Calculated maximum gap near the Fermi level and substitution energy of nitrogen-doped crystals that contain carbon

Using Quantum ESPRESSO with PBE, the maximum gap near the Fermi level and substitution energy were computed for 9 nitrogen-doped crystals that contain carbon. The table below summarises the results.

```
crystal  crystal structure                                                             defect  max. gap near the Fermi level (eV)  substitution energy (eV)
Y3C2I                P-3m1                                          N-doped, cell of 24 atoms                                 0.3                     −2.48
HfC                 P6_3mc                                          N-doped, cell of 32 atoms                                 0.8                     −2.42
Al2CS                  R3m  N-doped, −2% biaxial strain in the (0001) plane, cell of 28 atoms                                 1.0                     −1.71
TiSi4C5                R3m                                          N-doped, cell of 40 atoms                                 1.2                     −0.91
MgC2                I4/mmm                                          N-doped, cell of 24 atoms                                 1.6                     −0.90
Si2SnC3               Imm2                                          N-doped, cell of 30 atoms                                 1.0                     −0.59
Si5SnC6               P3m1                                          N-doped, cell of 36 atoms                                 1.0                      0.05
SiC                 P6_3mc                                          N-doped, cell of 32 atoms                                 1.8                      0.17
C                  diamond                                          N-doped, cell of 54 atoms                                 3.2                      4.44
```

The largest maximum gap near the Fermi level in the table was that of N-doped C (3.2 eV), and the smallest was that of N-doped Y3C2I (0.3 eV). A higher substitution energy was usually found in the crystals whose maximum gap near the Fermi level was larger. This tendency did not hold for N-doped TiSi4C5 and N-doped Si2SnC3. Although N-doped TiSi4C5 had the larger maximum gap near the Fermi level (1.2 eV against 1.0 eV), its substitution energy of −0.91 eV was lower than the −0.59 eV of N-doped Si2SnC3. N-doped MgC2 and N-doped Si5SnC6 formed another exception. Even though N-doped MgC2 showed a larger maximum gap near the Fermi level than N-doped Si5SnC6 (1.6 eV and 1.0 eV), the substitution energy calculated for N-doped MgC2, −0.90 eV, was lower than the 0.05 eV calculated for N-doped Si5SnC6.

Defect energies were computed for neutral defects, with atoms exchanged against the pure elements.